## Crystals of space group I4/mmm that contain oxygen: density, minimum direct gap and mean nearest-neighbour distance

Below are calculated values of density, minimum direct gap and mean nearest-neighbour distance for 10 crystals of space group I4/mmm that contain oxygen. The calculations used r2SCAN in the unnamed plane-wave code.

| crystal | density (g/cm³) | minimum direct gap (eV) | mean nearest-neighbour distance (Å) |
|---|---|---|---|
| Ba2Sr2P2O | 4.4 | 0.9 | 2.81 |
| Sb2SeO2 | 6.9 | 1.3 | 2.44 |
| Ba3Zr2O7 | 6.1 | 3.8 | 2.26 |
| Zr3HfO8 | 7.3 | 3.9 | 2.20 |
| In2Pb3O6 | 8.9 | 1.6 | 2.19 |
| Hf2Pb3O7 | 10.1 | 2.5 | 2.19 |
| Mg3Zn2O5 | 5.0 | 3.9 | 2.11 |
| Sr2SiO4 | 5.3 | 5.2 | 2.03 |
| Hf2N2O | 7.7 | 2.7 | 2.02 |
| Ca2GeO4 | 4.4 | 4.5 | 1.98 |

Where the mean nearest-neighbour distance is larger, the minimum direct gap is mostly smaller. Ba3Zr2O7 and In2Pb3O6 do not fit the tendency. The mean nearest-neighbour distance is 2.26 Å for Ba3Zr2O7 and 2.19 Å for In2Pb3O6. The minimum direct gap is 3.8 eV for Ba3Zr2O7 and 1.6 eV for In2Pb3O6, so the minimum direct gap of Ba3Zr2O7 is larger.

Of all entries, Sr2SiO4 shows the largest minimum direct gap (5.2 eV). The smallest minimum direct gap belongs to Ba2Sr2P2O (0.9 eV). A similar mean nearest-neighbour distance does not mean a similar minimum direct gap. Zr3HfO8 has 2.20 Å and 3.9 eV, while In2Pb3O6 has 2.19 Å and 1.6 eV.